The table below collects the density, mean nearest-neighbour distance and band gap for 6 crystals with the half-Heusler structure that contain arsenic, computed with SCAN in GPAW.

<table>
<tr><th>crystal</th><th>density (g/cm³)</th><th>mean nearest-neighbour distance (Å)</th><th>band gap (eV)</th></tr>
<tr><td>TiCoAs</td><td>7.071</td><td>2.40</td><td>1.553</td></tr>
<tr><td>TiIrAs</td><td>10.430</td><td>2.53</td><td>0.897</td></tr>
<tr><td>LiZnAs</td><td>4.785</td><td>2.55</td><td>1.088</td></tr>
<tr><td>HfIrAs</td><td>13.454</td><td>2.61</td><td>0.000</td></tr>
<tr><td>ZrIrAs</td><td>10.636</td><td>2.63</td><td>0.483</td></tr>
<tr><td>NaSrAs</td><td>3.311</td><td>3.11</td><td>1.762</td></tr>
</table>

As a rough rule in this table, a higher density goes along with a smaller band gap, with some exceptions. One exception is TiCoAs against LiZnAs: TiCoAs has the higher density (7.071 g/cm³ against 4.785 g/cm³), yet its band gap is larger, 1.553 eV against 1.088 eV. For TiIrAs 10.430 g/cm³, ZrIrAs 10.636 g/cm³, HfIrAs 13.454 g/cm³, where one element steps down a group, the density increases from each crystal to the next.